# Calculated transverse speed of sound, longitudinal speed of sound and maximum zone-centre phonon frequency without LO shift for crystals that contain silicon

For this part of the report we calculated the transverse speed of sound, longitudinal speed of sound and maximum zone-centre phonon frequency without LO shift of 10 crystals that contain silicon using PET-OMAD-S in UPET, and the results are collected in the table. One limitation is that calculations like this say nothing about whether each crystal can be made. Some are so far only on paper.

| crystal | transverse speed of sound (km/s) | longitudinal speed of sound (km/s) | max. phonon at Γ, no LO shift (cm⁻¹) |
|---|---|---|---|
| La2SiGe (Amm2) | 1.909 | 4.0 | 236.95 |
| Zr2Ta3Si2C3 (R3m) | 2.526 | 5.2 | 640.34 |
| W2Si3C5 (I-4m2) | 2.628 | 6.3 | 841.60 |
| Re2SiGe (P2_1) | 2.642 | 5.1 | 439.84 |
| SiGe11 (Cm) | 2.820 | 4.9 | 373.71 |
| CaCu2Si2 (I4/mmm) | 3.582 | 6.1 | 432.56 |
| Si5Ge3 (P-4m2) | 3.649 | 6.3 | 471.03 |
| ZrHfTi2Si8 (Cm) | 4.172 | 6.9 | 445.34 |
| Sc2Si2O7 (C2/m) | 4.534 | 8.7 | 1128.22 |
| SiGe4SnN8 (R3m) | 4.946 | 8.3 | 905.23 |

The highest maximum zone-centre phonon frequency without LO shift we found belongs to Sc2Si2O7, at 1128.22 cm⁻¹. The lowest belongs to La2SiGe, at 236.95 cm⁻¹. Most of the time, the crystals whose maximum zone-centre phonon frequency without LO shift is higher are also the ones whose longitudinal speed of sound is higher. This does not hold for Zr2Ta3Si2C3 and ZrHfTi2Si8, though: the maximum zone-centre phonon frequency without LO shift of Zr2Ta3Si2C3 is higher (640.34 cm⁻¹ compared with 445.34 cm⁻¹), yet its longitudinal speed of sound is lower than that of ZrHfTi2Si8 (5.2 km/s compared with 6.9 km/s).